**Density, volume per atom and formation energy calculated for crystals of space group I-42m that contain phosphorus**

For 6 crystals of space group I-42m that contain phosphorus, the density, volume per atom and formation energy were obtained from SevenNet-l3i5 calculations carried out in SevenNet, and the results are compiled below.

```
crystal	density (g/cm³)	volume per atom (Å³)	formation energy (eV/atom)
Mn6Ga2Fe6AsP	7.88	12.0	-0.1527
Li4VMnCo2P4	3.77	13.8	-0.6740
AlGa3P4	3.59	20.8	-0.4789
Th4AsP3Te4	8.33	26.7	-1.1894
AlIn3P4	4.10	25.1	-0.3383
Th4As3PTe4	8.59	27.3	-1.1819
```

Among the crystals listed, Th4As3PTe4 exhibits the largest volume per atom, at 27.3 Å³, while Mn6Ga2Fe6AsP exhibits the smallest, at 12.0 Å³. A broad inverse correlation between volume per atom and formation energy is observed, with a larger volume per atom mostly going together with a lower formation energy. One counterexample is found in AlIn3P4, whose volume per atom is larger than that of Li4VMnCo2P4 (25.1 Å³ against 13.8 Å³) while its formation energy is higher (-0.3383 eV/atom against -0.6740 eV/atom).